# Calculated mean nearest-neighbour distance, elastic constant C33 and longitudinal speed of sound of crystals that contain phosphorus

Each row gives the mean nearest-neighbour distance, elastic constant C33 and longitudinal speed of sound of one of 17 crystals that contain phosphorus, as calculated with PET-MAD-S 1.6 in UPET.

| crystal | mean nearest-neighbour distance (Å) | C33 (GPa) | longitudinal speed of sound (km/s) |
|---|---|---|---|
| In4Sb2PN (R3m) | 2.510 | 113 | 3.73 |
| NaCdP (P6_3mc) | 2.652 | 38 | 3.85 |
| Al2In4Sb5P (P3m1) | 2.674 | 98 | 3.94 |
| In3SbAsP (P3m1) | 2.628 | 101 | 3.99 |
| In5SbAsP3 (R3m) | 2.594 | 108 | 4.24 |
| Sn3P4 (P6_3/m) | 2.513 | 86 | 4.33 |
| Ca3Ag3SbP2 (P-62m) | 2.825 | 108 | 4.51 |
| GaIn5SbP5 (P3m1) | 2.529 | 130 | 4.52 |
| AlIn5As2P4 (P3m1) | 2.429 | 141 | 4.57 |
| GaIn2P3 (P3m1) | 2.455 | 140 | 5.04 |
| Al2InAs2P (I-4m2) | 2.461 | 100 | 5.35 |
| Ga3In2P5 (R3m) | 2.406 | 152 | 5.36 |
| Al3In4P7 (R3m) | 2.439 | 141 | 5.58 |
| Al4SbAs2P (P3m1) | 2.461 | 144 | 5.67 |
| Al7As6P (R3) | 2.431 | 140 | 5.93 |
| Al3AsP2 (P3m1) | 2.385 | 154 | 6.91 |
| Al2GaP3 (I-4m2) | 2.367 | 123 | 6.99 |

Of all entries, Al2GaP3 has the highest longitudinal speed of sound, at 6.99 km/s, and In4Sb2PN the lowest, at 3.73 km/s. The tendency is clear but not strict: a larger mean nearest-neighbour distance usually means a lower longitudinal speed of sound. Ca3Ag3SbP2 goes against this: its mean nearest-neighbour distance is larger than that of In4Sb2PN (2.825 Å against 2.510 Å), yet its longitudinal speed of sound is higher (4.51 km/s against 3.73 km/s). Likewise, Al4SbAs2P and AlIn5As2P4 do not follow the trend. Of the two, Al4SbAs2P has the larger mean nearest-neighbour distance (2.461 Å against 2.429 Å), while its longitudinal speed of sound, 5.67 km/s, is higher than the 4.57 km/s of AlIn5As2P4. Nearly equal mean nearest-neighbour distance does not mean nearly equal longitudinal speed of sound. For AlIn5As2P4 and Al7As6P the mean nearest-neighbour distance is 2.429 Å and 2.431 Å, the longitudinal speed of sound 4.57 km/s and 5.93 km/s. For the 8 crystals that contain aluminium, the mean longitudinal speed of sound is 5.62 km/s, against 4.40 km/s for the others.